Bulk modulus and band gap in a set of crystals of space group P-4m2

We used GPAW with PBE to calculate the bulk modulus and band gap of 11 crystals of space group P-4m2. The table shows what came out.

| crystal | bulk modulus (GPa) | band gap (eV) |
|---|---|---|
| K3NaSe2 | 17.57 | 1.99 |
| AlInP2 | 71.40 | 1.58 |
| Al4AsP3 | 78.65 | 1.42 |
| Zn2SO | 92.80 | 0.54 |
| YGaN2 | 132.09 | 0.39 |
| Si3Ge | 81.82 | 0.38 |
| AlGaBi2 | 37.40 | 0.00 |
| InCuTe2 | 43.61 | 0.00 |
| ZnGeAs2 | 60.22 | 0.00 |
| In2PN | 80.53 | 0.00 |
| GaIn3Bi2As2 | 38.57 | 0.00 |

Comparing the band gap with the bulk modulus does not show a clear pattern for these crystals.